## Crystals that contain calcium: band gap and formation energy

For 16 crystals that contain calcium, the band gap and formation energy were calculated with TPSS in VASP 6.6.1. The values are given below. Unlike the other columns, the mean atomic mass is fixed by the formula.

| crystal | structure | mean atomic mass (u) | band gap (eV) | formation energy (eV/atom) |
|---|---|---|---|---|
| BaCaHf2O6 | Amm2 | 63 | 3.80 | -3.40 |
| BaCaZr2O6 | Amm2 | 46 | 3.47 | -3.31 |
| Ca2ScTaO6 | Fm-3m | 40 | 3.27 | -3.13 |
| Cs2CaV4O12 | P4/mmm | 37 | 2.49 | -2.44 |
| SrCaTi2O6 | I-42m | 32 | 2.25 | -3.20 |
| CaCrO4 | I4_1/amd | 26 | 2.24 | -2.31 |
| CaZn3O4 | I-42m | 38 | 1.52 | -1.77 |
| CaSiAs2 | I-42d | 55 | 0.86 | -0.62 |
| Ca2Sn | antifluorite | 66 | 0.60 | -0.64 |
| Ca2SnPbO6 | P4/mmm | 50 | 0.00 | -1.85 |
| Ca3TeC | Pm-3m | 52 | 0.00 | -0.66 |
| CaGa2 | P6/mmm | 60 | 0.00 | -0.51 |
| CaSi2 | CdI2 type | 32 | 0.00 | -0.40 |
| KCaNbWO6 | F-43m | 45 | 0.00 | -2.42 |
| Ca3GaO | Pm-3m | 41 | 0.00 | -1.41 |
| Ba2CaN2 | I4/mmm | 69 | 0.00 | -0.33 |

- A tendency is seen for the formation energy to be lower in crystals whose band gap is larger.
- An exception is CaSiAs2: its band gap is larger than that of Ca2SnPbO6 (0.86 eV against 0.00 eV), yet its formation energy is higher (-0.62 eV/atom against -1.85 eV/atom).
- A mean band gap of 1.90 eV is found for the 10 crystals that contain oxygen, against 0.24 eV for the rest.